**A table of volume per atom and shortest interatomic distance for crystals with the cubic Laves structure**

Here we look at 12 crystals with the cubic Laves structure. For each one, PBEsol calculations in the unnamed code gave the volume per atom and shortest interatomic distance shown in the table.

```
crystal  volume per atom (Å³)  shortest distance (Å)
TiBe2                    10.8                  2.252
YCo2                     14.6                  2.493
CaNi2                    14.7                  2.498
YFe2                     15.1                  2.518
ZrV2                     15.9                  2.566
ZrZn2                    16.1                  2.574
CaIr2                    17.5                  2.646
ScAl2                    17.8                  2.661
LaRu2                    18.3                  2.687
PbAu2                    21.0                  2.812
In2Au                    23.8                  2.934
Li2Ca                    27.2                  3.067
```

If you sort the table by volume per atom, it is also sorted by shortest interatomic distance, with no exception. Start with the extremes: the shortest interatomic distance is largest for Li2Ca, at 3.067 Å, and smallest for TiBe2, at 2.252 Å.